### Outward shift of the neighbours and maximum shift of a host atom of point defects in crystals that contain oxygen

The table lists 8 point defects in crystals that contain oxygen with their outward shift of the neighbours and maximum shift of a host atom. We calculate all values with GFN1-xTB in tblite.

```
crystal  crystal structure                                             defect  mean outward shift of neighbours (Å)  max. shift of a host atom (Å)
Ga2SiO5               Pnma          O vacancy (site 2 of 4), cell of 31 atoms                                 −0.40                           0.69
RuO2                  Pa-3                       Ru vacancy, cell of 23 atoms                                  0.46                           0.48
Ga2O3                 R-3c                        O vacancy, cell of 39 atoms                                 −0.08                           0.47
TiGa2O5               C2/c          O vacancy (site 3 of 3), cell of 31 atoms                                  0.00                           0.35
CaGa4O7               C2/c          O vacancy (site 3 of 4), cell of 23 atoms                                 −0.25                           0.33
Ga3InO6                 Cm          O vacancy (site 1 of 6), cell of 29 atoms                                 −0.06                           0.30
ScGa3O6                 R3  Sc-on-Ga antisite (site 3 of 3), cell of 40 atoms                                  0.02                           0.15
MgGa2O4               Imma                Ga-on-Mg antisite, cell of 28 atoms                                 −0.06                           0.09
```

The maximum shift of a host atom of the O vacancy in Ga2SiO5 is 0.69 Å. This is the largest value here. The smallest value belongs to the Ga-on-Mg antisite in MgGa2O4, at 0.09 Å. Compare the maximum shift of a host atom with the outward shift of the neighbours. No clear trend links them in this set.